Table of Fermi velocity, lattice parameter a and density of states near the Fermi level, crystals with the wurtzite structure

For 8 crystals with the wurtzite structure I calculated Fermi velocity, lattice parameter a and density of states near the Fermi level with PBEsol. The runs were done in GPAW 26.7.0, and the results are in the table.

```
crystal  mean Fermi velocity (×10⁵ m/s)   a (Å)  DOS within 0.2 eV of the Fermi level (states/eV per atom)
ScTe                               1.58  4.1409                                                      1.675
YSe                                1.65  4.1097                                                      1.720
MnS                                1.85  3.9324                                                      0.503
VN                                 2.26  2.9751                                                      0.472
NiSe                               3.64  3.5501                                                      0.995
GePb                               4.17  4.4418                                                      0.153
PtTe                               5.71  3.9917                                                      0.773
InSi                               8.24  3.9461                                                      0.444
```

Knowing the Fermi velocity of a crystal here tells you little about its lattice parameter a.